# Computed minimum direct gap, ionisation energy and electron affinity for a set of films that contain sulfur

The table below lists the minimum direct gap, ionisation energy and electron affinity of 16 films that contain sulfur, as calculated with HSE06@PBE in GPAW 26.7.0. A prior relaxation with r2SCAN provided the crystal structures on which these calculations are based.

| crystal | crystal structure | film | minimum direct gap (eV) | ionisation energy (eV) | electron affinity (eV) |
|---|---|---|---|---|---|
| Pb4TeSeS2(100) | C2/m | 7.0 Å | 1.01 | 5.617 | 4.6 |
| AlGaS3(001) | C2/m | 20.3 Å | 2.70 | 7.232 | 4.6 |
| Ag2SO4(010) | Fddd | 8.5 Å | 3.21 | 7.561 | 4.5 |
| Cd2SeS(100) | Pmn2_1 | 8.6 Å | 2.32 | 6.463 | 4.1 |
| CdPbSeS(10-10) | P6_3mc | 10.7 Å | 2.14 | 5.747 | 3.6 |
| ZnPbSeS(10-10) | P6_3mc | 3.4 Å | 2.41 | 5.768 | 3.6 |
| GeSnSeS(11-20) | R3m | 4.0 Å | 2.09 | 5.229 | 3.5 |
| Mg2SnS3(10-10) | P-3m1 | 6.6 Å | 3.07 | 6.240 | 3.3 |
| NaBiS2(11-20) | R-3m | 16.3 Å | 2.28 | 5.283 | 3.0 |
| MgS(10-10) | wurtzite | 7.0 Å | 4.39 | 7.174 | 2.8 |
| PbSO3(010) | P2_1/m | 10.8 Å | 4.16 | 6.880 | 2.7 |
| NaLuSeS(100) | I4_1md | 11.2 Å | 3.29 | 5.752 | 2.5 |
| Ca3SeS2(11-20) | P-6m2 | 6.0 Å | 2.77 | 4.963 | 2.3 |
| KBiS2(11-20) | R-3m | 4.2 Å | 3.17 | 5.004 | 1.9 |
| KCSN(010) | Pbcm | 6.6 Å | 5.47 | 6.860 | 1.4 |
| BaCSNCl(010) | P2_1/m | 9.3 Å | 5.34 | 6.419 | 1.2 |

Across the table, crystals with a larger electron affinity mostly have a smaller minimum direct gap, although the link is not strict. The tendency does not hold for Ag2SO4(010) and NaBiS2(11-20). Here the crystal with the larger electron affinity is Ag2SO4(010) (4.5 eV against 3.0 eV), but the minimum direct gap of Ag2SO4(010) (3.21 eV) is larger than that of NaBiS2(11-20) (2.28 eV). The tendency is broken by AlGaS3(001) and GeSnSeS(11-20) as well, since AlGaS3(001) has the larger electron affinity (4.6 eV against 3.5 eV) while its minimum direct gap, 2.70 eV, is larger than the 2.09 eV of GeSnSeS(11-20).